## Log entry: electron affinity, surface energy, minimum direct gap and ionisation energy of films with (10-10) faces that contain sulfur

Calculated values, r2SCAN in VASP 6.6.1: electron affinity, surface energy, minimum direct gap and ionisation energy for 8 films with (10-10) faces that contain sulfur, one row per crystal.

| crystal | crystal structure | film | electron affinity (eV) | surface energy (J/m²) | minimum direct gap (eV) | ionisation energy (eV) |
|---|---|---|---|---|---|---|
| MgS(10-10) | P6_3mc | 6.9 Å | 3.544 | 0.706 | 3.48 | 6.92 |
| MgZn3Cd2S6(10-10) | P31m | 17.6 Å | 3.733 | 0.406 | 2.64 | 6.37 |
| MgCd5SeS5(10-10) | P31m | 12.4 Å | 4.089 | 0.422 | 2.27 | 6.36 |
| Mg2SnS3(10-10) | P-3m1 | 9.8 Å | 3.016 | 0.677 | 1.33 | 4.34 |
| Mg3Se2S(10-10) | P-3m1 | 9.8 Å | 3.438 | 1.115 | 1.09 | 4.52 |
| CdS(10-10) | NiAs type | 9.9 Å | 4.897 | 0.580 | 1.07 | 5.97 |
| HgS(10-10) | wurtzite | 7.2 Å | 4.832 | 0.192 | 0.91 | 5.74 |
| MgPb3S4(10-10) | R-3m | 3.5 Å | 4.022 | 0.471 | 0.46 | 4.49 |

I see a tendency for the minimum direct gap to be larger where the ionisation energy is higher. I note HgS(10-10) as an exception. Against Mg2SnS3(10-10), it has the higher ionisation energy (5.74 eV against 4.34 eV), while its minimum direct gap is smaller (0.91 eV against 1.33 eV). The minimum direct gap of MgS(10-10), 3.48 eV, is the largest minimum direct gap here, while that of MgPb3S4(10-10), 0.46 eV, is the smallest minimum direct gap.